Films with (110) faces: band gap and ionisation energy

I ran PBEsol calculations in VASP 6.6.1 for 6 films with (110) faces. The table gives their band gap and ionisation energy.

```
crystal	crystal structure	film	band gap (eV)	ionisation energy (eV)
GaP(110)	–	10 Å, P at the surface	0.9	5.312
SiS2(110)	I-42d	13.3 Å	2.4	6.734
Mg3ZnO4(110)	P4/mmm	6.3 Å	2.3	4.796
In5Bi2Sb3(110)	–	12 Å, Bi at the surface	0.5	4.174
C(110)	diamond	3.8 Å, H-capped	2.8	3.851
HgSe(110)	zinc blende	10.9 Å	0.3	5.235
```

The highest ionisation energy belongs to SiS2(110), with 6.734 eV. The lowest belongs to C(110), with 3.851 eV. Sorting by band gap doesn't bring the ionisation energy into any clear order.